### Point defects in crystals that contain chlorine: maximum gap near the Fermi level and distance to the site's neighbours

Here are 8 point defects in crystals that contain chlorine, each with its maximum gap near the Fermi level and distance to the site's neighbours. The numbers come from calculations with PBEsol, run in SIESTA 5.4.2.

| crystal | crystal structure | defect | max. gap near the Fermi level (eV) | mean distance to neighbours (Å) |
|---|---|---|---|---|
| Cs2YAgCl6 | Fm-3m | Cu-doped, cell of 40 atoms | 3.42 | 2.8716 |
| Na4BrCl3 | Pm-3m | Te-doped, cell of 32 atoms | 3.19 | 3.0616 |
| Mg2AsCl | P3m1 | 25% Se, −1.2% biaxial strain in the (0001) plane | 1.11 | 2.5236 |
| YBi2ClO4 | P4/mmm | 12.5% Cd | 1.49 | 2.2381 |
| Li5NCl2 | R-3m | O-doped, cell of 32 atoms | 2.13 | 2.1126 |
| Rb2MnCl6 | Fm-3m | O-doped, cell of 36 atoms | 0.65 | 1.6172 |
| AgCl | R-3m | Cd-doped, −3% biaxial strain in the (111) plane, cell of 32 atoms | 0.72 | 2.7027 |
| SrCl2 | fluorite | Na-doped, cell of 48 atoms | 5.45 | 2.9746 |

Of all the crystals here, Te-doped Na4BrCl3 has the largest distance to the site's neighbours, at 3.0616 Å. O-doped Rb2MnCl6 has the smallest, at 1.6172 Å. There is a clear tendency here. The maximum gap near the Fermi level is usually larger when the distance to the site's neighbours is larger. Cd-doped AgCl and O-doped Li5NCl2 go against this tendency. Cd-doped AgCl has the larger distance to the site's neighbours, 2.7027 Å against 2.1126 Å. Yet its maximum gap near the Fermi level is smaller, 0.72 eV against 2.13 eV.